**Mean nearest-neighbour distance and formation energy of crystals that contain aluminium**

For 15 crystals that contain aluminium, the mean nearest-neighbour distance and formation energy shown below come from calculations with PBEsol, run in VASP.

| crystal | mean nearest-neighbour distance (Å) | formation energy (eV/atom) |
|---|---|---|
| AlIn3P4 (Pmmm) | 2.68 | 0.10 |
| Al2W3 (C2/m) | 2.68 | 0.01 |
| Al5Ag2 (R-3m) | 2.78 | -0.04 |
| Al3GaSb4 (Amm2) | 2.66 | -0.11 |
| Al12Mo (Im-3) | 2.71 | -0.11 |
| AlIn3Sb2P2 (Pmm2) | 2.58 | -0.13 |
| Sr2AlCdHg4 (R-3m) | 3.15 | -0.38 |
| AlCuPt6 (P4/mmm) | 2.73 | -0.39 |
| AlGaAsP (I2_12_12_1) | 2.39 | -0.42 |
| Al2AsN (P-4m2) | 2.08 | -0.61 |
| AlInSe3 (R3c) | 2.56 | -0.62 |
| Hf3AlC2 (P6_3/mmc) | 2.37 | -0.87 |
| Y2ScAlGa4N8 (P3m1) | 1.98 | -0.98 |
| La2AlCu3O6 (C2/m) | 1.92 | -2.18 |
| NbAlO4 (P-42_1m) | 1.88 | -2.81 |

Sr2AlCdHg4 tops the list for mean nearest-neighbour distance with 3.15 Å, while NbAlO4 comes last with 1.88 Å. Where the mean nearest-neighbour distance is larger, the formation energy is mostly higher too. The tendency has exceptions, among them Sr2AlCdHg4 and AlIn3P4. Although the mean nearest-neighbour distance of Sr2AlCdHg4 is larger, at 3.15 Å against 2.68 Å, its formation energy is lower: -0.38 eV/atom against 0.10 eV/atom. Also at odds with the tendency are AlCuPt6 and Al3GaSb4. Of the two, AlCuPt6 has the larger mean nearest-neighbour distance, at 2.73 Å against 2.66 Å for Al3GaSb4, and yet its formation energy of -0.39 eV/atom is lower than the -0.11 eV/atom of Al3GaSb4.

Some of these crystals exist only on paper, and calculations of this kind cannot show which of them can be made.